### Computed minimum direct gaps of crystals that contain magnesium

Here we turn to 11 crystals that contain magnesium. Their minimum direct gaps, as listed in the table, come from calculations with PW91 performed in SIESTA. The crystal structures had been relaxed beforehand with r2SCAN. Only the mean atomic mass is independent of the calculations. It is obtained from the formula of each crystal.

| crystal | structure | mean atomic mass (u) | minimum direct gap (eV) |
|---|---|---|---|
| MgAl2N2F2 | F-43m | 21 | 1.0 |
| MgSc2N2F2 | F-43m | 26 | 2.2 |
| MgGa2N2F2 | F-43m | 33 | 0.3 |
| MgZn3O4 | P3m1 | 36 | 1.4 |
| Mg4TeS3 | Pm | 40 | 2.2 |
| La2MgSiO6 | P4/mmm | 43 | 3.3 |
| La2MgTiO6 | P4/mmm | 45 | 1.9 |
| La2MgGeO6 | P4/mmm | 47 | 3.0 |
| MgSe | rock salt | 52 | 2.7 |
| MgCd3O4 | P3m1 | 53 | 0.2 |
| MgCdHg2Te4 | Pmm2 | 131 | 0.4 |

The minimum direct gap ranges from 0.2 eV for MgCd3O4 to 3.3 eV for La2MgSiO6. Across these crystals, mean atomic mass and minimum direct gap appear to vary independently of one another. Splitting the table, one finds a mean minimum direct gap of 2.7 eV among the 3 crystals that contain lanthanum and of 1.3 eV among the others.